Crystals of space group P3m1 that contain carbon and their density of states near the Fermi level and lattice parameter a

For this table we took 14 crystals of space group P3m1 that contain carbon and ran rev-vdW-DF2 calculations in VASP to get their density of states near the Fermi level and lattice parameter a. The mean atomic mass in the table was not a calculated result. It followed directly from the formula.

| crystal | DOS within 0.2 eV of the Fermi level (states/eV per atom) | mean atomic mass (u) | a (Å) |
|---|---|---|---|
| Nb2Mo2CO3 | 0.59 | 54.72 | 2.861 |
| SiGe2C3 | 0.20 | 34.90 | 2.868 |
| Si5GeC4 | 0.20 | 26.11 | 3.056 |
| Si2GeSnC2 | 0.31 | 45.26 | 3.096 |
| VGeSnC | 0.58 | 63.57 | 3.139 |
| V2Si3Sn2C3 | 0.71 | 45.96 | 3.141 |
| V2GeSnC2 | 0.78 | 52.87 | 3.146 |
| Ti2Si3Sn2C3 | 0.56 | 45.34 | 3.150 |
| Zr2Si3Sn2C3 | 0.53 | 54.02 | 3.203 |
| GePbTeC | 0.24 | 104.86 | 3.307 |
| TaSnPbC | 0.93 | 129.72 | 3.352 |
| SiPb3C2 | 0.31 | 112.28 | 3.373 |
| ZrGeSnC | 0.63 | 73.64 | 3.483 |
| SiSn4C3 | 0.32 | 67.37 | 3.530 |

Looking down the lattice parameter a column, SiSn4C3 came out on top with 3.530 Å, while Nb2Mo2CO3 was at the other end with 2.861 Å. On the whole, mean atomic mass and lattice parameter a moved together here. Where the mean atomic mass was higher, the lattice parameter a was mostly larger. Take Nb2Mo2CO3 and Ti2Si3Sn2C3. Nb2Mo2CO3 had a higher mean atomic mass (54.72 u vs. 45.34 u) but a smaller lattice parameter a (2.861 Å vs. 3.150 Å), which went against the trend. Averaged over the 3 crystals that contain lead, the lattice parameter a came to 3.344 Å, and over the rest to 3.152 Å. These calculations could not show whether every one of these crystals can actually be made. Some exist only on paper.